### A table of maximum zone-centre phonon frequency without LO shift, minimum optical phonon frequency and Young's modulus for crystals of space group C2

What this table holds is the maximum zone-centre phonon frequency without LO shift, minimum optical phonon frequency and Young's modulus of 7 crystals of space group C2. None of it is measured: every value comes from MACE-MPA-0+D3(BJ) calculations run in MACE 0.3.16.

| crystal | max. phonon at Γ, no LO shift (cm⁻¹) | min. optical phonon at Γ (cm⁻¹) | Young's modulus (GPa) |
|---|---|---|---|
| ZrSi4GeO12 | 1073 | 52.41 | 53 |
| K2BiSbO4 | 566 | 74.32 | 49 |
| Al2Ag2SeS3 | 435 | 22.98 | 38 |
| CdGe2SnO7 | 844 | 37.66 | 114 |
| AlGaP2S8 | 529 | 51.23 | 47 |
| NaSbP2Se6 | 434 | 15.21 | 24 |
| Si2SnCO8 | 1113 | 118.70 | 79 |

If you run down the column, Si2SnCO8 has the highest maximum zone-centre phonon frequency without LO shift at 1113 cm⁻¹, and NaSbP2Se6 has the lowest at 434 cm⁻¹. There is a tendency here: where the maximum zone-centre phonon frequency without LO shift is higher, the Young's modulus is usually higher too. Compare ZrSi4GeO12 with CdGe2SnO7. The maximum zone-centre phonon frequency without LO shift is higher for ZrSi4GeO12 (1073 cm⁻¹ against 844 cm⁻¹), but the Young's modulus of ZrSi4GeO12 is lower (53 GPa against 114 GPa). Averaged over the 4 crystals that contain oxygen, the maximum zone-centre phonon frequency without LO shift is 899 cm⁻¹. For the remaining ones it is 466 cm⁻¹.